Table of work function, mean nearest-neighbour distance and density of states near the Fermi level for films with (100) faces that contain silicon

For 9 films with (100) faces that contain silicon we computed the work function, mean nearest-neighbour distance and density of states near the Fermi level with r2SCAN in VASP, and the results are collected in the table.

```
crystal          crystal structure    film  work function (eV)  mean nearest-neighbour distance (Å)  DOS within 0.2 eV of the Fermi level (states/eV per atom)
TaWMoSi6(100)                 Fmm2   4.6 Å                4.52                                 2.53                                                       0.55
Hf3Si2(100)                 P4/mbm   3.5 Å                3.84                                 2.62                                                       1.08
Co2NiSi6(100)               I4/mmm   7.5 Å                5.12                                 2.29                                                       0.51
CoNiSi2(100)                  P2_1  13.2 Å                5.04                                 2.26                                                       0.31
ZrCuSiAs(100)               P4/nmm   7.3 Å                4.59                                 2.49                                                       0.43
Cd3Os4Si3(100)                C2/m  21.0 Å                3.83                                 2.51                                                       0.68
TiMoSi2(100)                Pmn2_1   5.9 Å                4.47                                 2.44                                                       0.69
ZrTiSi2Ge2(100)                 C2   4.4 Å                4.06                                 2.50                                                       0.38
SrAuSi3(100)                  I4mm   4.4 Å                4.08                                 2.65                                                       0.48
```

SrAuSi3(100) has the largest mean nearest-neighbour distance in the table, at 2.65 Å, and CoNiSi2(100) has the smallest mean nearest-neighbour distance, at 2.26 Å. A smaller work function is usually found in the crystals with a larger mean nearest-neighbour distance, although not in every case. The tendency does not hold for SrAuSi3(100) and Cd3Os4Si3(100). The mean nearest-neighbour distance of SrAuSi3(100) is larger, 2.65 Å compared with 2.51 Å, but its work function, 4.08 eV, is larger than that of Cd3Os4Si3(100), 3.83 eV.